### Point defects in crystals that contain tungsten: calculated outward shift of the neighbours, gap between filled and empty levels and maximum shift of a host atom

The table below lists 11 point defects in crystals that contain tungsten together with their outward shift of the neighbours, gap between filled and empty levels and maximum shift of a host atom, all of which were calculated with GFN1-xTB in tblite 0.8.0.

| crystal | crystal structure | defect | mean outward shift of neighbours (Å) | gap between filled and empty levels (eV) | max. shift of a host atom (Å) |
|---|---|---|---|---|---|
| WMoSe3S | P3m1 | Mo vacancy, −2% biaxial strain in the (0001) plane, cell of 23 atoms | −0.182 | 0.00 | 0.233 |
| W3MoSe8 | P-6m2 | Se vacancy (site 1 of 4), cell of 35 atoms | −0.158 | 0.54 | 0.195 |
| W3MoSe4S4 | P3m1 | Se vacancy (site 2 of 4), cell of 35 atoms | −0.127 | 0.66 | 0.163 |
| WSeS | P-3m1 | S vacancy (site 1 of 2), cell of 35 atoms | −0.098 | 0.64 | 0.121 |
| W3MoS8 | Imm2 | S-on-W antisite (site 2 of 2), cell of 24 atoms | −0.009 | 0.16 | 0.103 |
| WMoSe2S2 | P3m1 | Se vacancy (next to 3 W), cell of 23 atoms | −0.077 | 0.22 | 0.101 |
| W2SeS3 | Pmm2 | W vacancy (site 4 of 4), cell of 23 atoms | −0.006 | 0.00 | 0.094 |
| WMoSe4 | Pmma | Mo-on-W antisite, cell of 24 atoms | 0.036 | 1.17 | 0.041 |
| W2Mo2Se7S | P3m1 | W-on-Mo antisite (site 2 of 2), cell of 36 atoms | −0.034 | 0.99 | 0.036 |
| WMoS4 | P-3m1 | W-on-Mo antisite, cell of 48 atoms | −0.031 | 0.72 | 0.032 |
| W4Se3S5 | Cm | S-on-Se antisite (site 3 of 3), cell of 24 atoms | −0.016 | 1.65 | 0.021 |

As a tendency, the crystals whose maximum shift of a host atom is larger show a smaller gap between filled and empty levels, even if a few do not fit. Compare the Se vacancy in W3MoSe4S4 with the W vacancy in W2SeS3: the Se vacancy in W3MoSe4S4 has the larger maximum shift of a host atom, 0.163 Å against 0.094 Å, while its gap between filled and empty levels of 0.66 eV is larger than the 0.00 eV of the W vacancy in W2SeS3. The same reversal appears when the Se vacancy in W3MoSe8 is compared with the S-on-W antisite in W3MoS8. The maximum shift of a host atom of the Se vacancy in W3MoSe8, 0.195 Å, is larger than that of the S-on-W antisite in W3MoS8, 0.103 Å, whereas the gap between filled and empty levels of the Se vacancy in W3MoSe8 is larger, at 0.54 eV against 0.16 eV.